Computed minimum optical phonon frequency, bulk modulus and maximum zone-centre phonon frequency without LO shift of crystals that contain indium

Below are 11 crystals that contain indium. Their minimum optical phonon frequency, bulk modulus and maximum zone-centre phonon frequency without LO shift come from calculations with PBE, run in the unnamed plane-wave code.

```
crystal,structure,min. optical phonon at Γ (cm⁻¹),bulk modulus (GPa),"max. phonon at Γ, no LO shift (cm⁻¹)"
Sc4AlInN6,C2/m,126,195.81,662
InCd3,Cu3Au type,52,37.50,109
Ga2InCuO4,P-6m2,48,135.83,682
GaIn5As6,Cm,44,50.11,222
AlGaIn5N7,R3m,43,133.59,733
InBSb2,P-4m2,42,55.07,471
In4SbAsP2,Amm2,37,49.17,283
InAuSb2,P-4m2,35,44.46,153
GaInSb2,P3m1,33,39.53,195
AlGa2In2Sb5,R3m,27,41.46,301
YAlIn2N4,I4/mmm,-296,166.18,578
```

For the maximum zone-centre phonon frequency without LO shift, the two ends of the range are AlGaIn5N7 and InCd3. AlGaIn5N7 sits at the top with 733 cm⁻¹, and InCd3 sits at the bottom with 109 cm⁻¹. Compare the columns for maximum zone-centre phonon frequency without LO shift and bulk modulus. Where the maximum zone-centre phonon frequency without LO shift is higher, the bulk modulus is mostly higher too.

AlGaIn5N7 and Sc4AlInN6 go against this tendency. AlGaIn5N7 has the higher maximum zone-centre phonon frequency without LO shift of the two (733 cm⁻¹ and 662 cm⁻¹), but its bulk modulus of 133.59 GPa is lower than that of Sc4AlInN6, which is 195.81 GPa. The 3 crystals that contain nitrogen have a mean maximum zone-centre phonon frequency without LO shift of 658 cm⁻¹. For the rest, the mean is 302 cm⁻¹.

The table lists imaginary frequencies as negative numbers. Where such a number appears, the structure is not stable in its present form.